Runs in CP2K 2026.2 with PBE+D3 gave the volume per atom and maximum zone-centre phonon frequency without LO shift of the 7 crystals that contain silicon listed in the table.

| crystal | structure | volume per atom (Å³) | max. phonon at Γ, no LO shift (cm⁻¹) |
|---|---|---|---|
| SiGe9 | I-4m2 | 23.46 | 375.71 |
| SiPb3 | P3m1 | 36.77 | 246.37 |
| SiGeAs2Cl2 | C2 | 30.51 | 491.26 |
| SiPbP2 | P3m1 | 26.19 | 522.21 |
| GeSiC2 | R3m | 11.77 | 904.39 |
| CdSiN2 | R3m | 12.36 | 1063.32 |
| SiGe | R-3m | 21.88 | 465.77 |

The maximum zone-centre phonon frequency without LO shift was highest for CdSiN2 (1063.32 cm⁻¹) and lowest for SiPb3 (246.37 cm⁻¹). Crystals with a higher maximum zone-centre phonon frequency without LO shift mostly had a smaller volume per atom.

One case ran the other way: SiGeAs2Cl2, with the higher maximum zone-centre phonon frequency without LO shift (491.26 cm⁻¹ against 375.71 cm⁻¹ for SiGe9), had a volume per atom of 30.51 Å³, larger than the 23.46 Å³ of SiGe9. For SiPbP2 and SiGe the tendency did not hold either. The maximum zone-centre phonon frequency without LO shift was 522.21 cm⁻¹ for SiPbP2 and 465.77 cm⁻¹ for SiGe, so the maximum zone-centre phonon frequency without LO shift of SiPbP2 was higher. The volume per atom was 26.19 Å³ for SiPbP2 and 21.88 Å³ for SiGe, so the volume per atom of SiPbP2 was larger.